Table of crystals that contain silicon with effective electron mass and effective hole mass

The following table holds effective electron mass and effective hole mass of 10 crystals that contain silicon, as computed with LDA in VASP 6.6.1. The structures come from an earlier relaxation with PBE, a different method from the one used here. Unlike the other columns, the mean atomic mass is read off the formula rather than computed.

| crystal | structure | electron mass (mₑ) | hole mass (mₑ) | mean atomic mass (u) |
|---|---|---|---|---|
| Zn4Si2GeSnN8 | P1 | 0.22 | 0.631 | 38.8 |
| In2SiO5 | Pnma | 0.30 | 3.810 | 42.2 |
| Si4SnC5 | Imm2 | 0.30 | 0.592 | 29.1 |
| VCoSi | half-Heusler | 0.33 | 0.659 | 46.0 |
| Si3Se2O4 | C2 | 0.43 | 1.292 | 34.0 |
| CaLi2Si2O6 | R-3 | 0.49 | 3.594 | 18.7 |
| SiC | P6_3mc | 0.50 | 0.620 | 20.0 |
| SnSiO4 | C222_1 | 0.55 | 3.863 | 35.1 |
| TaSi2BiO8 | I-4m2 | 1.18 | 0.586 | 47.8 |
| ScAlSi2O7 | C2 | 1.48 | 2.557 | 21.8 |

SnSiO4 has the largest effective hole mass in the table, at 3.863 mₑ, and TaSi2BiO8 the smallest, at 0.586 mₑ. In this table the mean atomic mass and the effective hole mass show no clear relation. Averaged over the 6 crystals that contain oxygen, the effective hole mass is 2.617 mₑ, against 0.625 mₑ for the rest.